Electron affinity, ionisation energy and minimum direct gap of films with (100) faces

The following table holds 12 films with (100) faces. For each of them the electron affinity, ionisation energy and minimum direct gap were calculated with r2SCAN, and the program used was VASP 6.6.1.

| crystal | crystal structure | film | electron affinity (eV) | ionisation energy (eV) | minimum direct gap (eV) |
|---|---|---|---|---|---|
| PbO2(100) | rutile | 12.5 Å | 7.51 | 7.89 | 0.467 |
| Ga3Sb2P(100) | Imm2 | 6.2 Å | 4.71 | 5.06 | 0.810 |
| CdCu2GeSe4(100) | I-42m | 14.3 Å | 4.99 | 5.76 | 0.821 |
| AlInAsP(100) | Pmn2_1 | 6.1 Å | 4.66 | 5.63 | 0.981 |
| Ge(100) | P4_32_12 | 11.9 Å, H-capped | 3.77 | 5.08 | 1.308 |
| KAgSb2S4(100) | C2 | 17.1 Å | 3.62 | 5.13 | 1.508 |
| CdHg4Te5(100) | I-4m2 | 4.6 Å | 3.69 | 5.29 | 1.599 |
| GaIn2SbAs2(100) | Imm2 | 4.3 Å | 3.57 | 5.25 | 1.828 |
| LaCuSO(100) | P4/nmm | 7.9 Å | 2.10 | 3.96 | 2.045 |
| InHO2(100) | Pmn2_1 | 10.0 Å | 4.54 | 6.70 | 2.213 |
| LaTaSiGeO8(100) | I-4m2 | 10.4 Å | 4.14 | 7.15 | 3.084 |
| BaZrO3(100) | I4/mcm | 11.9 Å | 2.13 | 6.17 | 4.094 |

As a rule of thumb, a larger minimum direct gap goes with a smaller electron affinity in this table, with some exceptions. InHO2(100) and KAgSb2S4(100) go against the tendency. Although the minimum direct gap of InHO2(100) is larger (2.213 eV versus 1.508 eV), its electron affinity is larger than that of KAgSb2S4(100) (4.54 eV versus 3.62 eV). The electron affinity is largest for PbO2(100), at 7.51 eV, and smallest for LaCuSO(100), at 2.10 eV.